The table lists the Fermi velocity, density of states near the Fermi level and volume per atom of 7 crystals that contain platinum, calculated with PW91 in VASP 6.6.1. Values of the mean atomic mass were obtained from the formula, not from the calculations.

```
crystal,structure,mean Fermi velocity (×10⁵ m/s),DOS within 0.2 eV of the Fermi level (states/eV per atom),mean atomic mass (u),volume per atom (Å³)
HfPt,CsCl type,6.27,0.803,186.79,18.530
In2Pt,antifluorite,10.86,0.403,141.57,22.702
LaPt2Si,R-3m,5.95,0.484,139.29,20.668
CoPt,CsCl type,2.25,1.774,127.01,13.717
ScPt,CsCl type,6.81,0.634,120.02,18.052
Al2Pt,P4/mmm,8.11,0.416,83.01,17.901
Be2PtRu,P4/mmm,4.78,0.622,78.54,11.169
```

A larger volume per atom is mostly accompanied by a higher mean atomic mass in this table. An exception is In2Pt: its volume per atom is larger than that of HfPt (22.702 Å³ against 18.530 Å³), yet its mean atomic mass is lower (141.57 u against 186.79 u). In2Pt has the largest volume per atom of all entries, 22.702 Å³, while Be2PtRu has the smallest volume per atom, 11.169 Å³.